Below, 6 crystals that contain magnesium are listed together with their extinction coefficient at 193 nm and reflectance at 589 nm. All values were obtained from calculations with r2SCAN (shifted to the r2SCANh gap) in VASP.

```
crystal           extinction coefficient at 193 nm  reflectance at 589 nm (%)
MgPbP2 (I-42d)                               2.434                      40.61
MgP4 (P2_1/c)                                2.518                      29.00
Mg2AsP7 (P1)                                 2.584                      29.77
MgAs4 (P2_1/c)                               2.618                      35.61
MgAs2P2 (P2_1/c)                             2.666                      32.09
MgAs3P (Pc)                                  2.745                      34.16
```

Within this set, the reflectance at 589 nm gives no clear indication of the extinction coefficient at 193 nm. Values of extinction coefficient at 193 nm extend from 2.434, calculated for MgPbP2, up to 2.745, calculated for MgAs3P.